VASP was used to calculate the band gap, mean nearest-neighbour distance and surface energy of 12 films that contain cadmium with PBEsol, and the results were entered in the table.

```
crystal             crystal structure    film  band gap (eV)  mean nearest-neighbour distance (Å)  surface energy (J/m²)
CdO(001)                    rock salt   7.0 Å          0.000                                 2.35                    0.7
CdSb(010)                        Pbca   8.3 Å          0.569                                 2.78                    0.4
Cd2AsCl(11-20)                   P3m1   8.9 Å          0.696                                 2.55                    0.1
Mg3Zn2CdTe6(10-10)               P31m  20.1 Å          1.705                                 2.68                    0.3
La2CdRh2(100)                  P4/mbm   7.6 Å          0.000                                 2.69                    1.0
Cd2SnO4(010)                     Pbam  14.9 Å          0.537                                 2.12                    1.0
CdSiN2(11-20)                     R3m   6.3 Å          0.723                                 1.81                    0.6
ZnCd4Te5(11-20)                   R3m   6.8 Å          1.551                                 2.72                    0.3
CdSnTe2(11-20)                   R-3m   6.5 Å          0.000                                 2.91                    0.4
LiCdPtSn(110)                   F-43m   6.9 Å          0.000                                 2.78                    0.8
Cd2Pb3Te2S3(11-20)                R3m   8.4 Å          1.038                                 2.69                    0.3
ZnCdHgTe3(010)                   Imm2   6.7 Å          1.188                                 2.70                    0.3
```

Between the mean nearest-neighbour distance and the band gap, the table revealed no consistent tendency. Of the crystals listed, CdSnTe2(11-20) had the largest mean nearest-neighbour distance, 2.91 Å, and CdSiN2(11-20) had the smallest mean nearest-neighbour distance, 1.81 Å. For Mg3Zn2CdTe6(10-10) the mean nearest-neighbour distance came to 2.68 Å and for La2CdRh2(100) to 2.69 Å, almost the same, yet the band gap was 1.705 eV for Mg3Zn2CdTe6(10-10) and 0.000 eV for La2CdRh2(100).